# Volume per atom and density in a set of crystals of space group R-3m that contain sulfur

For 11 crystals of space group R-3m that contain sulfur, the table lists the volume per atom and density as computed with PBEsol. I ran all calculations in VASP.

| crystal | volume per atom (Å³) | density (g/cm³) |
|---|---|---|
| NaTiS2 | 17.480 | 3.2 |
| Ca2SeS | 23.846 | 3.3 |
| KGdS2 | 25.608 | 4.2 |
| BaHgS2 | 38.353 | 4.4 |
| Ge2SeS3 | 20.036 | 4.4 |
| CoCu5S8 | 15.629 | 4.8 |
| Mn4CdS5 | 16.115 | 5.1 |
| Hf3SnS8 | 22.472 | 5.6 |
| Cd5Se2S3 | 20.772 | 6.5 |
| Cd5Se4S | 21.884 | 6.9 |
| Pb4SeS3 | 26.330 | 7.9 |

In terms of density, Pb4SeS3 (7.9 g/cm³) and NaTiS2 (3.2 g/cm³) mark the two ends of the set. Sorting the crystals by density reveals no clear pattern in the volume per atom. To convert, I use the relation that density equals mean atomic mass over volume per atom. For masses in u and volumes in Å³, the factor 1.6605 gives the result in g/cm³. I find a mean density of 6.2 g/cm³ for the 3 crystals that contain cadmium, and of 4.7 g/cm³ for all others.